Calculated with WC in GPAW 26.7.0: band gap and effective hole mass of 6 crystals that contain scandium. Structures come from an earlier relaxation with PBE. The formula alone gives the mean atomic mass. It is not an output of the calculations. Usually, WC gives band gaps smaller than those measured.

```
crystal,mean atomic mass (u),band gap (eV),hole mass (mₑ)
SrSc2Si2 (P4mm),46.74,0.338,0.79
ScAlO3 (Cc),23.99,4.272,2.75
Sc2AlGaN4 (Cm),30.33,0.958,0.42
Sc3InO6 (Cm),34.57,3.237,2.90
ScNbO4 (P-4m2),33.64,1.852,1.41
BaSc2Si2 (P4mm),56.68,0.567,1.64
```

- ScAlO3 has the largest band gap in the table, 4.272 eV. SrSc2Si2 has the smallest, 0.338 eV.
- Sorting by band gap brings out an inverse trend. A larger band gap generally means a lower mean atomic mass.
- The tendency does not always hold. For Sc3InO6, the band gap is larger than for Sc2AlGaN4 (3.237 eV against 0.958 eV), and still its mean atomic mass is higher (34.57 u against 30.33 u).
- Averaged over the 3 crystals that contain oxygen, the band gap comes to 3.120 eV. Over the others it comes to 0.621 eV.